For 7 crystals of space group Cmmm we calculated the minimum direct gaps with PBE, using GPAW, and the results are collected in the following table. All structures used here had first been relaxed with PBEsol. The mean atomic mass simply follows from each formula and does not come from the calculations.

| crystal | minimum direct gap (eV) | mean atomic mass (u) |
|---|---|---|
| TlAsI4 | 0.52 | 131.2 |
| TlBiI4 | 0.98 | 153.5 |
| YInN2 | 1.03 | 57.9 |
| HfGe2SnO8 | 1.84 | 47.5 |
| ZrGe2SnO8 | 1.85 | 40.3 |
| TaAlO4 | 1.91 | 45.3 |
| TiGe2SnO8 | 1.99 | 36.7 |

The minimum direct gap spans from 0.52 eV for TlAsI4 to 1.99 eV for TiGe2SnO8. On the whole, the minimum direct gap goes down as the mean atomic mass goes up: where the mean atomic mass is higher, the minimum direct gap tends to be smaller. The tendency does not hold everywhere. Compare TlBiI4 and TlAsI4: the mean atomic mass is 153.5 u for TlBiI4 and 131.2 u for TlAsI4, while the minimum direct gap is 0.98 eV for TlBiI4 and 0.52 eV for TlAsI4, so the minimum direct gap of TlBiI4 is larger. The series TiGe2SnO8 1.99 eV, ZrGe2SnO8 1.85 eV, HfGe2SnO8 1.84 eV swaps one element for the next one down its group, and each step lowers the minimum direct gap. Not every crystal in this set is necessarily one that can be made. Calculations like these do not settle that question, and some of the entries exist only on paper.